**Computed band gap on the k-point mesh and net spin moment per atom of crystals of space group P1 that contain oxygen**

Using VASP 6.6.1 with r2SCAN, I obtained band gap on the k-point mesh and net spin moment per atom for 13 crystals of space group P1 that contain oxygen. These are listed in the table. All structures used here had first been relaxed with PBE+U. Gaps under 0.1 eV are given as zero.

| crystal | gap on the k-point mesh (eV) | net moment per atom (μB) |
|---|---|---|
| RbMnTlO4 | 0.1 | 0.142 |
| Na4Ti3Cr2O12 | 0.4 | 0.190 |
| BaCr2As2O8 | 1.2 | 0.615 |
| Sr4Mn2Fe7O17 | 0.3 | 0.533 |
| Li2Mn5Si4O14 | 2.3 | 0.200 |
| Ca3TiMn2O8 | 0.1 | 0.286 |
| Sr3VFe2O8 | 0.0 | 0.285 |
| BaYFe4O7 | 0.0 | 0.075 |
| Mn4Sn2Sb2O13 | 0.7 | 0.000 |
| Na2V3CrO8 | 0.4 | 0.000 |
| BaCr2P2O8 | 1.5 | 0.615 |
| Sr3Ca3V5O15 | 0.3 | 0.269 |
| La4TiV2O12 | 0.7 | 0.000 |

Averaged over the 3 crystals that contain iron, the band gap on the k-point mesh is 0.1 eV, against 0.8 eV for the remaining ones. Within this set, the net spin moment per atom does not follow the band gap on the k-point mesh in any recognizable manner. I note that calculations like these cannot tell which of the crystals can be made. Some of them exist only on paper.